Calculations with vdW-DF3-opt2 in Quantum ESPRESSO gave minimum direct gaps for 10 crystals of four elements. The table collects the results. The crystal structures had been relaxed beforehand with HSE06. Mean atomic masses come from the chemical formula alone.

```json
[
  {"crystal": "Ba2ZrHfO6", "structure": "P4/mmm", "minimum direct gap (eV)": 3.5, "mean atomic mass (u)": 64.04},
  {"crystal": "Ba3Ti2SnO9", "structure": "P-3m1", "minimum direct gap (eV)": 2.7, "mean atomic mass (u)": 51.36},
  {"crystal": "Ba2ZrSnO6", "structure": "P4/mmm", "minimum direct gap (eV)": 2.6, "mean atomic mass (u)": 58.06},
  {"crystal": "Mg2AlAgS4", "structure": "I-42m", "minimum direct gap (eV)": 2.5, "mean atomic mass (u)": 38.96},
  {"crystal": "Ba3HfTi2O9", "structure": "P-3m1", "minimum direct gap (eV)": 2.4, "mean atomic mass (u)": 55.35},
  {"crystal": "Ba3ZrTi2O9", "structure": "P-3m1", "minimum direct gap (eV)": 2.4, "mean atomic mass (u)": 49.53},
  {"crystal": "Ba2ZrGeO6", "structure": "P4/mmm", "minimum direct gap (eV)": 2.1, "mean atomic mass (u)": 53.45},
  {"crystal": "ZnAl4As4Se", "structure": "R3m", "minimum direct gap (eV)": 1.4, "mean atomic mass (u)": 55.20},
  {"crystal": "Zn4SiSn3P8", "structure": "C2", "minimum direct gap (eV)": 1.1, "mean atomic mass (u)": 55.85},
  {"crystal": "ZnCu2SiTe4", "structure": "I-42m", "minimum direct gap (eV)": 0.2, "mean atomic mass (u)": 91.37}
]
```

Of the crystals in the table, Ba2ZrHfO6 has the largest minimum direct gap, at 3.5 eV. The smallest minimum direct gap belongs to ZnCu2SiTe4, at 0.2 eV. In this table the minimum direct gap and the mean atomic mass show no clear relation. Averaged over the 3 crystals that contain zinc, the minimum direct gap is 0.9 eV. Averaged over the others, it is 2.6 eV.